### Computed band gap, ionisation energy and electron affinity across films with (010) faces that contain oxygen

The values below are band gap, ionisation energy and electron affinity of 7 films with (010) faces that contain oxygen, computed with LDA as implemented in GPAW. Before these calculations, all structures had been relaxed with PBEsol.

| crystal | crystal structure | film | band gap (eV) | ionisation energy (eV) | electron affinity (eV) |
|---|---|---|---|---|---|
| Ta2O5(010) | Cmmm | 13.0 Å | 0.857 | 5.9 | 5.058 |
| Ge2N2O(010) | Cmc2_1 | 11.6 Å | 1.901 | 6.8 | 4.892 |
| SiGeN2O(010) | Cc | 11.3 Å | 2.483 | 6.7 | 4.238 |
| ZrHfO4(010) | – | 10 Å, O at the surface | 3.346 | 7.4 | 4.049 |
| AgBiO2(010) | C2/m | 3.5 Å | 1.850 | 5.1 | 3.290 |
| HfO2(010) | P2_12_12 | 5.1 Å | 3.033 | 5.2 | 2.173 |
| KClO3(010) | – | 8 Å, O at the surface | 4.946 | 6.9 | 1.968 |

Most crystals with a larger electron affinity show a smaller band gap, although the pattern is not strict. Against this tendency, SiGeN2O(010) combines a larger electron affinity than AgBiO2(010) (4.238 eV against 3.290 eV) with a band gap that is larger (2.483 eV against 1.850 eV).